# Calculated volume per atom and formation energy of crystals that contain fluorine

This entry covers 9 crystals that contain fluorine. Their volume per atom and formation energy were calculated with vdW-DF, using SIESTA. The mean atomic mass is given for reference. It follows from the formula alone.

```
crystal            volume per atom (Å³)  formation energy (eV/atom)  mean atomic mass (u)
Na3Ag2F5 (Immm)                   15.05                     -2.3154                 37.97
Na2LiAg2F5 (Imm2)                 14.25                     -2.3135                 36.37
NaLi2Ag2F5 (Imm2)                 13.56                     -2.3037                 34.76
Li3Ag2F5 (Immm)                   12.75                     -2.3281                 33.16
CaF2 (fluorite)                   14.32                     -4.4276                 26.02
CaF2 (Pmc2_1)                     14.85                     -4.2140                 26.02
CaF2 (P4/mmm)                     14.37                     -4.1497                 26.02
CaF2 (rutile)                     16.57                     -4.3518                 26.02
CaF2 (Pnma)                       13.24                     -4.3866                 26.02
```

The formation energy is highest for NaLi2Ag2F5, with -2.3037 eV/atom. It is lowest for CaF2 (fluorite), with -4.4276 eV/atom. Where the mean atomic mass is higher, the formation energy is mostly higher too. Compare Na3Ag2F5 with NaLi2Ag2F5. The mean atomic mass of Na3Ag2F5 is higher, at 37.97 u versus 34.76 u. Its formation energy, at -2.3154 eV/atom versus -2.3037 eV/atom, is lower all the same. The mean formation energy is -4.3059 eV/atom for the 5 crystals that contain calcium. It is -2.3152 eV/atom for the remaining ones.